## The band gaps of crystals of space group P312

This table brings together 9 crystals of space group P312 and reports their band gaps, which we compute with PBEsol in CP2K 2026.2. Unlike the other columns, the mean atomic mass needs no calculation, since the formula fixes it. Calculations with PBEsol usually yield band gaps smaller than those found by measurement. Calculations like these do not establish that every crystal here can be made. Several exist only on paper.

| crystal | mean atomic mass (u) | band gap (eV) |
|---|---|---|
| SrMnTeO6 | 40.68 | 1.25 |
| SrReTeO6 | 55.27 | 0.00 |
| SrMoTeO6 | 45.24 | 1.23 |
| GeSnO4 | 42.56 | 2.15 |
| AlGaIn2O4 | 48.79 | 0.00 |
| SrMnSO6 | 30.07 | 0.98 |
| SrMnSeO6 | 35.28 | 0.66 |
| HfGeO4 | 52.52 | 4.35 |
| TiMoN2 | 42.96 | 0.00 |

The band gap shows no steady trend as one element descends its group: SrMnSO6 0.98 eV, SrMnSeO6 0.66 eV, SrMnTeO6 1.25 eV. We find no clear connection between the mean atomic mass and the band gap among these crystals. For GeSnO4 the mean atomic mass is 42.56 u and for TiMoN2 it is 42.96 u, almost the same, but the band gap reaches 2.15 eV and 0.00 eV respectively.